### Distance to the site's neighbours and change in volume per atom for a set of point defects in crystals that contain silicon

Listed are 9 point defects in crystals that contain silicon together with their distance to the site's neighbours and change in volume per atom. The numbers come from calculations with CHGNet 0.3.0, run in the chgnet package.

```
crystal    crystal structure                      defect  mean distance to neighbours (Å)  change in volume (%)
SiGeN2O                   Cm                    16.7% Ga                           1.8882                 2.759
Si5SnC6                 P3m1   B-doped, cell of 36 atoms                           1.9713                 0.998
CoNiSi          half-Heusler  Fe-doped, cell of 24 atoms                           2.3061                 0.206
LaNbSi2O8              I-4m2  Ga-doped, cell of 48 atoms                           1.8350                 1.348
HfSi2                   Cmcm  As-doped, cell of 30 atoms                           2.7298                 0.555
WSiGe                   Pmmn                      25% Zr                           2.8403                 3.443
Si4Ge                     Cm                    16.7% Ga                           2.4618                 0.148
Hf3Si2                P4/mbm                    16.7% Zr                           2.7914                 0.849
Si2GeC                Pmn2_1                      25% Al                           2.0109                 3.460
```

At 3.460 %, Si2GeC with 25% Al tops the table in change in volume per atom, while Si4Ge with 16.7% Ga sits at the bottom with 0.148 %. If you sort the entries by distance to the site's neighbours, the change in volume per atom does not follow any clear pattern.